# Crystals that contain gallium: density, mean nearest-neighbour distance and minimum direct gap

The table lists density, mean nearest-neighbour distance and minimum direct gap for 13 crystals that contain gallium. All values were calculated at the PBE level with VASP 6.6.1.

```
crystal,structure,density (g/cm³),mean nearest-neighbour distance (Å),minimum direct gap (eV)
Al3GaAsP3,Pmm2,3.1,2.399,1.574
Sc5Ga2N7,C2/m,4.9,2.193,1.047
GaAlN2,P4/mmm,5.7,2.088,2.028
Al2GaAs2P,Imm2,3.7,2.418,1.527
AlGa4N5,C2/m,6.6,2.095,0.954
AlGaO3,Cc,3.6,1.804,3.125
GaHO2,Pmn2_1,5.2,1.394,2.980
Ga4AsP3,P3m1,4.3,2.400,0.902
GaIn2P3,C222_1,4.4,2.459,0.721
GaInAsP,Pmc2_1,4.8,2.461,0.316
CaLiGaF6,P-31c,3.4,1.983,6.397
Ga6AsN5,P31m,5.8,2.016,0.824
Ga3As2P,Cm,4.8,2.428,0.574
```

On the whole, the minimum direct gap is smaller in crystals whose mean nearest-neighbour distance is larger. Al3GaAsP3 and Ga6AsN5 go against this tendency. Al3GaAsP3 has the larger mean nearest-neighbour distance (2.399 Å against 2.016 Å), but its minimum direct gap is larger (1.574 eV against 0.824 eV).